Films with (10-10) faces: calculated ionisation energy, minimum direct gap and electron affinity

Here we compare 10 films with (10-10) faces in terms of their ionisation energy, minimum direct gap and electron affinity. The values were computed with r2SCAN, using VASP. The geometries used here come from an earlier relaxation with PBEsol.

| crystal | crystal structure | film | ionisation energy (eV) | minimum direct gap (eV) | electron affinity (eV) |
|---|---|---|---|---|---|
| CsRbCl2(10-10) | P-3m1 | 16.0 Å | 6.6 | 5.314 | 1.31 |
| HgTe(10-10) | wurtzite | 16.0 Å | 5.0 | 0.438 | 4.57 |
| GaIn3N4(10-10) | – | 12 Å, Ga at the surface | 5.6 | 0.528 | 5.07 |
| InSb(10-10) | wurtzite | 4.0 Å | 5.0 | 1.692 | 3.58 |
| SnC(10-10) | P6_3mc | 12.3 Å, H-capped | 4.6 | 1.810 | 2.80 |
| Sc2InN3(10-10) | P-3m1 | 11.2 Å | 3.7 | 0.492 | 3.28 |
| ScAl2N3(10-10) | – | 8 Å, Sc at the surface | 3.7 | 2.084 | 1.74 |
| Al2InN3(10-10) | – | 8 Å, In at the surface | 4.9 | 0.781 | 4.07 |
| SnO2(10-10) | P3_121 | 7.6 Å | 7.2 | 1.804 | 5.43 |
| LuF3(10-10) | P-3m1 | 16.5 Å | 9.5 | 8.016 | 1.61 |

Of the crystals in the table, LuF3(10-10) has the largest minimum direct gap, at 8.016 eV, and HgTe(10-10) the smallest, at 0.438 eV. Crystals with a larger electron affinity mostly show a smaller minimum direct gap, even if a few do not follow this pattern. Compare SnO2(10-10) with Sc2InN3(10-10). Although SnO2(10-10) has the larger electron affinity (5.43 eV versus 3.28 eV), its minimum direct gap of 1.804 eV is larger than that of Sc2InN3(10-10), which is 0.492 eV. The 4 crystals that contain indium have a mean minimum direct gap of 0.873 eV, the others one of 3.244 eV.